Computed ionisation energy, electron affinity and band gap for a set of films with (11-20) faces

For 14 films with (11-20) faces, the ionisation energy, electron affinity and band gap were computed with PBEsol using VASP 6.6.1, and the results are collected in the following table. All structures were relaxed beforehand with PBE, and these geometries were kept for the present calculations.

```
crystal            crystal structure             film  ionisation energy (eV)  electron affinity (eV)  band gap (eV)
SiGe(11-20)                    P-3m1  4.0 Å, H-capped                     5.5                   2.899          2.582
Al2PN(11-20)                    P3m1            3.5 Å                     5.7                   3.155          2.575
SiGeSn2(11-20)                  P3m1  4.3 Å, H-capped                     5.3                   3.179          2.145
MgZnSe2(11-20)                   R3m           16.6 Å                     5.9                   4.094          1.841
AlInSbAs(11-20)                  R3m            4.4 Å                     5.3                   3.768          1.483
InAlSb2(11-20)                  P3m1            4.5 Å                     5.2                   3.769          1.463
AlAgO2(11-20)                   R-3m            8.7 Å                     5.3                   3.978          1.363
KScTeS(11-20)                    R3m            6.1 Å                     4.3                   3.229          1.085
Si2GeSn(11-20)                   R3m  8.2 Å, H-capped                     4.6                   3.542          1.046
Al2SbAs(11-20)                   R3m            8.5 Å                     5.1                   4.221          0.871
GaAlAs2(11-20)                   R3m           10.2 Å                     5.2                   4.392          0.770
CdSnTeSe(11-20)                  R3m            8.7 Å                     4.8                   4.077          0.704
ScInN2(11-20)                   R-3m            9.9 Å                     4.3                   3.952          0.375
AlGa2SbAs2(11-20)               P3m1            6.3 Å                     5.0                   4.769          0.268
```

In general, the ionisation energy is higher where the band gap is larger. A counterexample is KScTeS(11-20), whose band gap (1.085 eV) is larger than that of AlGa2SbAs2(11-20) (0.268 eV) but whose ionisation energy (4.3 eV) is lower than the value for AlGa2SbAs2(11-20) (5.0 eV).

For SiGe(11-20) and MgZnSe2(11-20), the tendency is not followed either. SiGe(11-20) is found to have the larger band gap of the two (2.582 eV and 1.841 eV, respectively), whereas the ionisation energy calculated for SiGe(11-20) (5.5 eV) is lower than that calculated for MgZnSe2(11-20) (5.9 eV). The smallest band gap was calculated for AlGa2SbAs2(11-20), 0.268 eV, whereas SiGe(11-20) reaches the largest band gap in the set, 2.582 eV. The 3 crystals that contain germanium have a mean band gap of 1.924 eV, against 1.163 eV for the rest.